### A table of crystals of four elements with their minimum direct gaps

We calculated the minimum direct gaps of 21 crystals of four elements with PBE+D3 in SIESTA, and the table collects the results. A relaxation with PBEsol preceded these calculations and fixed the structures. The mean atomic mass was obtained from the chemical formula rather than from the calculations.

```
crystal      structure  mean atomic mass (u)  minimum direct gap (eV)
BaBrClO6            Cc                 38.74                     3.99
Mg2SiSnN4          I-4                 31.43                     2.60
MgZn3SeS3           Cm                 49.45                     2.27
Cs2InAgF6        Fm-3m                 60.25                     2.11
Si3GeSn2N8          Pm                 36.17                     2.07
NaLaSn2O6        I-42m                 49.53                     1.85
SiGe2SnO8         Immm                 35.00                     1.76
Al3GaIn2N6          Cm                 38.70                     1.63
ZnHgSnS4           I-4                 73.27                     1.51
CsLaAu4O8          I-4                 84.84                     1.46
Si2GeSn3N8          Pm                 42.64                     1.32
MgZn2Cd2Te5       Imm2                101.79                     1.31
Al3InSb2As2         C2                 73.64                     1.20
AlInHgTe4          I-4                121.83                     1.18
Sr2Ca2Bi2O        Imm2                 98.48                     1.00
Al3Ga2InAs6         Pm                 65.40                     0.92
AlGaIn2As4         I-4                 78.25                     0.58
In2Cd3GeO8          Cm                 54.82                     0.56
Ga3SbAsP          Imm2                 72.80                     0.44
GaIn2As2P         Imm2                 80.03                     0.21
AlIn2SbAs2        Imm2                 88.04                     0.14
```

BaBrClO6 has the largest minimum direct gap in the table, 3.99 eV, and AlIn2SbAs2 the smallest, 0.14 eV. A larger minimum direct gap tends to go with a lower mean atomic mass in this table. CsLaAu4O8 and In2Cd3GeO8 go against this tendency: CsLaAu4O8 has the larger minimum direct gap (1.46 eV against 0.56 eV), yet its mean atomic mass, 84.84 u, is higher than that of In2Cd3GeO8, 54.82 u.